All values in the table are calculated. They cover the maximum atomic spin moment and gap between filled and empty levels of 9 point defects in crystals that contain oxygen and come from AM05 runs in Quantum ESPRESSO 7.5. The crystal structures had been relaxed beforehand with PBEsol.

```
crystal     crystal structure                                           defect  max. spin moment of an atom (μB)  gap between filled and empty levels (eV)
GeSnO4                 Pmn2_1                     Sn vacancy, cell of 23 atoms                              0.58                                     0.000
CsBe2BO3F2                R32                Cs interstitial, cell of 37 atoms                              0.11                                     1.181
ZrHfSi2O8                 I-4                       Cl-doped, cell of 24 atoms                              0.27                                     0.067
WO3                 ReO3 type                 H interstitial, cell of 33 atoms                              0.75                                     0.057
TiO2                 I4_1/amd  10% V, +0.75% biaxial strain in the (001) plane                              0.60                                     0.000
SrBi2O6                 P-31m                        N-doped, cell of 27 atoms                              0.78                                     0.900
Y2TaNbO8                   C2                       Ba-doped, cell of 24 atoms                              0.14                                     0.000
Ba2SrTi3O9               Amm2                                          5.56% N                              0.52                                     0.272
ZrHf3O8                  Pmm2                                          6.25% N                              0.49                                     0.122
```

Knowing the maximum atomic spin moment of a crystal here says little about its gap between filled and empty levels. At the top end, N-doped SrBi2O6 reaches a maximum atomic spin moment of 0.78 μB, and at the bottom end the Cs interstitial in CsBe2BO3F2 has 0.11 μB.